The table lists the outward shift of the neighbours and defect formation energy of 16 point defects in crystals that contain germanium. All values were calculated with PBEsol in GPAW.

```json
[
  {"crystal": "Si3Ge4Pb", "crystal structure": "P-4m2", "defect": "Ge vacancy (next to 4 Si), cell of 31 atoms", "mean outward shift of neighbours (Å)": -0.637, "defect formation energy (eV)": 0.611},
  {"crystal": "Ge4Sn", "crystal structure": "Imm2", "defect": "Sn vacancy, cell of 29 atoms", "mean outward shift of neighbours (Å)": -0.514, "defect formation energy (eV)": 2.438},
  {"crystal": "Ge3Te2S", "crystal structure": "Cm", "defect": "Te vacancy (site 2 of 2), cell of 23 atoms", "mean outward shift of neighbours (Å)": -0.308, "defect formation energy (eV)": 2.168},
  {"crystal": "Ag2WGeSe6", "crystal structure": "R3", "defect": "W-on-Ag antisite (site 1 of 2), cell of 30 atoms", "mean outward shift of neighbours (Å)": -0.216, "defect formation energy (eV)": 0.428},
  {"crystal": "Ge6TeSe2S3", "crystal structure": "P3m1", "defect": "Se vacancy (site 1 of 2), cell of 35 atoms", "mean outward shift of neighbours (Å)": -0.136, "defect formation energy (eV)": 2.493},
  {"crystal": "Si3Ge2Sn", "crystal structure": "P3m1", "defect": "Ge-on-Sn antisite, cell of 24 atoms", "mean outward shift of neighbours (Å)": -0.117, "defect formation energy (eV)": -0.318},
  {"crystal": "Ta5Ge3", "crystal structure": "I4/mcm", "defect": "Ta vacancy (11-fold site), cell of 31 atoms", "mean outward shift of neighbours (Å)": -0.052, "defect formation energy (eV)": 2.366},
  {"crystal": "TiSiGe", "crystal structure": "Fdd2", "defect": "Ge vacancy, cell of 35 atoms", "mean outward shift of neighbours (Å)": -0.049, "defect formation energy (eV)": 2.498},
  {"crystal": "Mg8SiGe3", "crystal structure": "Pm-3m", "defect": "Ge vacancy, cell of 23 atoms", "mean outward shift of neighbours (Å)": -0.046, "defect formation energy (eV)": 2.294},
  {"crystal": "Si3Ge2", "crystal structure": "Imm2", "defect": "Si-on-Ge antisite (next to 4 Ge), cell of 30 atoms", "mean outward shift of neighbours (Å)": -0.040, "defect formation energy (eV)": 0.064},
  {"crystal": "LiPd2Ge", "crystal structure": "Heusler", "defect": "Ge-on-Pd antisite, cell of 32 atoms", "mean outward shift of neighbours (Å)": 0.020, "defect formation energy (eV)": 1.290},
  {"crystal": "SiGe5", "crystal structure": "P3m1", "defect": "Ge-on-Si antisite, cell of 24 atoms", "mean outward shift of neighbours (Å)": 0.036, "defect formation energy (eV)": 0.067},
  {"crystal": "Si2Ge5", "crystal structure": "C2/m", "defect": "Ge-on-Si antisite (next to 4 Ge), cell of 28 atoms", "mean outward shift of neighbours (Å)": 0.039, "defect formation energy (eV)": 0.025},
  {"crystal": "GeSnO4", "crystal structure": "Cmmm", "defect": "Sn vacancy, cell of 23 atoms", "mean outward shift of neighbours (Å)": 0.040, "defect formation energy (eV)": 11.258},
  {"crystal": "Si5Ge7Sn2", "crystal structure": "Imm2", "defect": "Sn-on-Si antisite (site 1 of 3), cell of 28 atoms", "mean outward shift of neighbours (Å)": 0.174, "defect formation energy (eV)": 0.174},
  {"crystal": "MnGeP2Se6", "crystal structure": "–", "defect": "Se-on-P antisite, sheet, cell of 30 atoms", "mean outward shift of neighbours (Å)": 0.209, "defect formation energy (eV)": 1.288}
]
```

The largest outward shift of the neighbours belongs to the Se-on-P antisite in MnGeP2Se6, at 0.209 Å. The smallest outward shift of the neighbours belongs to the Ge vacancy in Si3Ge4Pb, at −0.637 Å. Sorting by outward shift of the neighbours gives no clear order in the defect formation energy.

The defects have no charge, and the pure elements serve as the source and sink of atoms.